Computed mean nearest-neighbour distance, shear modulus and Debye temperature for crystals that contain tungsten

For 14 crystals that contain tungsten, the table gives mean nearest-neighbour distance, shear modulus and Debye temperature as calculated with PBEsol in the unnamed plane-wave code.

```
crystal   structure  mean nearest-neighbour distance (Å)  shear modulus (GPa)  elastic Debye temperature (K)
WSi3C4         P3m1                                1.901                147.1                         736.14
V2W3N5        P-6m2                                2.115                237.1                         674.22
ZrW3C4         R-3m                                2.185                187.8                         563.42
VWC          Pmn2_1                                2.029                167.1                         549.96
Rh2WMo       P4/mmm                                2.720                167.9                         471.32
TaNb2WC2       P3m1                                2.155                133.7                         468.68
Zr3WSi2        Fmm2                                2.667                106.4                         459.29
WMoO6          Amm2                                1.789                 61.5                         458.60
IrWO4          Cmmm                                1.965                 93.6                         437.20
WGeC2         P-4m2                                2.020                 74.8                         408.23
VW3            Cmmm                                2.647                127.8                         373.85
Ti3Zn2W      P4/mmm                                2.696                 60.7                         362.80
Ta3Ru2W      P4/mmm                                2.721                 93.7                         320.09
Ta8W         I4/mmm                                2.803                 79.0                         275.72
```

- At the top of the range, WSi3C4 reaches a Debye temperature of 736.14 K. At the bottom stands Ta8W with 275.72 K.
- Crystals with a higher Debye temperature mostly have a higher shear modulus as well, though not without exceptions.
- Against the trend, the shear modulus of WMoO6 (61.5 GPa) is lower than that of Ta3Ru2W (93.7 GPa), even though the Debye temperature of WMoO6 is higher, 458.60 K against 320.09 K.